What follows is a table of bulk modulus, Poisson's ratio and Debye temperature for 12 crystals that contain cadmium, computed with VASP at the PBEsol level.

\begin{tabular}{lrrr}
\hline
crystal & bulk modulus (GPa) & Poisson's ratio & elastic Debye temperature (K) \\
\hline
V3CdN (Pm-3m) & 216.04 & 0.39 & 381 \\
Cd3Hg3Se5S (P3m1) & 52.75 & 0.37 & 162 \\
Mg2ZnCdSO3 (Pm) & 99.01 & 0.37 & 348 \\
CdHgTeSe (Pmm2) & 46.17 & 0.36 & 152 \\
ZnCd5Se3S3 (P3m1) & 58.45 & 0.36 & 211 \\
Ga2CdO4 (I-4) & 80.89 & 0.36 & 306 \\
MgZnCdS3 (C222\_1) & 65.35 & 0.35 & 286 \\
NaCdO2 (P4/mmm) & 101.77 & 0.32 & 396 \\
MgCdPb2P4 (I-4) & 55.01 & 0.31 & 234 \\
SrCd2Si2 (I4/mmm) & 61.33 & 0.30 & 267 \\
In2CdSe4 (I-4) & 29.12 & 0.27 & 182 \\
Ca3CdO4 (Pm-3m) & 121.31 & 0.25 & 557 \\
\hline
\end{tabular}

Across the table, crystals with a higher bulk modulus tend to have a higher Debye temperature as well, although the trend is not strict. One departure from this trend is V3CdN: its bulk modulus of 216.04 GPa is higher than that of NaCdO2 (101.77 GPa), yet its Debye temperature, 381 K, is lower than the 396 K of NaCdO2. Of all entries, V3CdN has the highest bulk modulus, at 216.04 GPa, while In2CdSe4 has the lowest bulk modulus, at 29.12 GPa. For the 4 crystals that contain selenium, the mean bulk modulus comes to 46.62 GPa, against 100.09 GPa for the other entries.